The rows hold 11 crystals that contain lead. Their bulk modulus, Young's modulus and density are calculated values, obtained with MACE-MPA-0 in MACE. The mean atomic mass was not computed. It is read off the chemical formula.

| crystal | structure | mean atomic mass (u) | bulk modulus (GPa) | Young's modulus (GPa) | density (g/cm³) |
|---|---|---|---|---|---|
| SrZr2PbO6 | Pmm2 | 57.33 | 127.0 | 134 | 6.3 |
| Ba2ZrPbO6 | Fm-3m | 66.91 | 129.8 | 171 | 7.0 |
| Si2Ge2PbC | Imm2 | 70.11 | 41.8 | 44 | 5.4 |
| Mg2Pb3SeS4 | R3m | 87.74 | 54.6 | 68 | 6.1 |
| Nb6GaPb | Pm-3 | 104.29 | 129.1 | 161 | 9.4 |
| GePb4C3 | Amm2 | 117.18 | 66.9 | 72 | 8.9 |
| GePb3C2 | C222_1 | 119.71 | 58.3 | 64 | 8.7 |
| CaZr2Pb2 | P4/nmm | 127.39 | 52.4 | 46 | 7.4 |
| Pb4Se3S | Pmmm | 137.22 | 45.1 | 57 | 7.7 |
| HgSnPb2Te4 | P2/m | 155.51 | 37.6 | 31 | 7.8 |
| PtRhPb4 | Cmme | 187.80 | 71.9 | 56 | 13.2 |

The bulk modulus of Ba2ZrPbO6 is the highest here, at 129.8 GPa. That of HgSnPb2Te4 is the lowest, at 37.6 GPa. Crystals with a higher bulk modulus tend to have a higher Young's modulus. One exception is PtRhPb4. Its bulk modulus is higher than that of Mg2Pb3SeS4, 71.9 GPa against 54.6 GPa. Yet its Young's modulus is lower, 56 GPa against 68 GPa.